**Crystals of space group P3m1 and their calculated longitudinal speed of sound, heat capacity at 300 K and basal-plane thermal expansion coefficient at 300 K**

For 13 crystals of space group P3m1, the longitudinal speed of sound, heat capacity at 300 K and basal-plane thermal expansion coefficient at 300 K were obtained from PBEsol calculations carried out in VASP 6.6.1, and the results are compiled below.

| crystal | longitudinal speed of sound (km/s) | isobaric heat capacity at 300 K (J/(K·mol of atoms)) | basal-plane thermal expansion coefficient at 300 K (×10⁻⁶/K) |
|---|---|---|---|
| Al2InAsP2 | 5.83 | 21.9 | 2.9 |
| HgZnTe2 | 3.12 | 24.4 | 5.3 |
| GaBPN | 8.57 | 16.6 | 4.1 |
| Al3SbP2 | 6.18 | 21.6 | 3.1 |
| Al3AsP2 | 7.02 | 21.2 | 3.0 |
| AlGaBP3 | 7.48 | 19.9 | 5.3 |
| CaAlSiH | 6.83 | 18.5 | 7.4 |
| Al2InP2N | 6.54 | 20.3 | 4.4 |
| Si7Ge | 7.86 | 20.4 | 2.3 |
| Al2BAs3 | 5.99 | 21.2 | 5.8 |
| ScCuS2 | 6.08 | 22.9 | 9.9 |
| Ga3SbP2 | 5.10 | 22.7 | 5.5 |
| Si5Sn | 6.59 | 20.9 | 2.4 |

A higher heat capacity at 300 K is generally accompanied by a lower longitudinal speed of sound, although the trend is not strict. This tendency is not followed by Al3AsP2 and Al2InP2N. Although the heat capacity at 300 K of Al3AsP2 is higher (21.2 J/(K·mol of atoms) against 20.3 J/(K·mol of atoms)), its longitudinal speed of sound of 7.02 km/s is higher than the 6.54 km/s of Al2InP2N.

Si7Ge and CaAlSiH do not follow the tendency either. With 20.4 J/(K·mol of atoms) against 18.5 J/(K·mol of atoms), the heat capacity at 300 K of Si7Ge is higher, but its longitudinal speed of sound is higher (7.86 km/s against 6.83 km/s). The highest longitudinal speed of sound is found for GaBPN (8.57 km/s), the lowest for HgZnTe2 (3.12 km/s).